This section treats 7 crystals of space group Pmmm. The table gives their Young's modulus, density, Poisson's ratio and Debye temperature, each computed with PET-OMat-S in UPET.

| crystal | Young's modulus (GPa) | density (g/cm³) | Poisson's ratio | elastic Debye temperature (K) |
|---|---|---|---|---|
| NiRu3 | 381.85 | 11.46 | 0.265 | 510 |
| Mn2Al4NiHg | 124.58 | 6.91 | 0.323 | 358 |
| CoCu3 | 153.97 | 8.95 | 0.334 | 375 |
| FeCo2Pd | 139.04 | 9.43 | 0.343 | 339 |
| NbCoRuMo | 190.53 | 9.97 | 0.362 | 364 |
| Fe2CoPt | 151.12 | 11.91 | 0.364 | 310 |
| CsPbI2Cl | 11.03 | 4.57 | 0.373 | 88 |

A higher Young's modulus tends to go with a higher density in this table. Compare NbCoRuMo with Fe2CoPt. The Young's modulus of NbCoRuMo is higher (190.53 GPa against 151.12 GPa), while its density is lower (9.97 g/cm³ against 11.91 g/cm³).

For the density, Fe2CoPt marks the upper end of the table at 11.91 g/cm³, and CsPbI2Cl marks the lower end at 4.57 g/cm³. Consider CoCu3 and Fe2CoPt. Their Young's modulus nearly coincides at 153.97 GPa and 151.12 GPa, while the density takes the distinct values 8.95 g/cm³ and 11.91 g/cm³.

Not every crystal in this set is known to be makeable, since calculations of this kind do not decide the question. Some exist only on paper.